For 13 crystals of three elements, the following table gives the volume per atom, bulk modulus, elastic constant C11 and density. All values were calculated with HSE12s, using the unnamed code.

```
crystal,volume per atom (Å³),bulk modulus (GPa),C11 (GPa),density (g/cm³)
HfTaGe (I4/mmm),18.28,171,224.78,13.08
TaNbGe (I4/mmm),17.15,193,226.32,11.18
Al2NiPt (Heusler),13.08,188,214.11,9.77
SrIrAs (P6_3/mmc),23.12,92,199.10,8.49
Ti2Pb2O5 (P4/mmm),13.79,107,309.17,7.89
Al3NiAg2 (P4/mmm),14.89,103,182.87,6.60
Al2NiAg (Heusler),13.88,135,161.36,6.60
LiCo2Si (Heusler),9.64,198,385.59,6.59
Al2NiCu (Heusler),12.36,147,190.75,5.92
LaZnSi (P6_3/mmc),22.71,79,178.45,5.66
Sr2Ti2O5 (P4/mmm),12.78,153,360.60,5.07
YAgS2 (P-42_1m),21.95,70,111.21,4.93
ScAgS2 (P-42_1m),19.44,74,115.21,4.63
```

- By and large, elastic constant C11 and bulk modulus rise together in this table, with a higher elastic constant C11 usually meaning a higher bulk modulus.
- The tendency has exceptions. One is SrIrAs, which has a higher elastic constant C11 than Al2NiAg (199.10 GPa against 161.36 GPa) but a bulk modulus of 92 GPa, lower than the 135 GPa of Al2NiAg.
- A similar departure is seen with Ti2Pb2O5 and Al2NiPt. The elastic constant C11 of Ti2Pb2O5 is higher than that of Al2NiPt, 309.17 GPa against 214.11 GPa, but its bulk modulus, 107 GPa, is lower than that of Al2NiPt, which is 188 GPa.
- Of all the crystals listed, LiCo2Si has the highest elastic constant C11 (385.59 GPa) and YAgS2 the lowest (111.21 GPa).
- If we separate the 4 crystals that contain silver from the rest, we find a mean elastic constant C11 of 142.66 GPa for them and of 254.32 GPa for the others.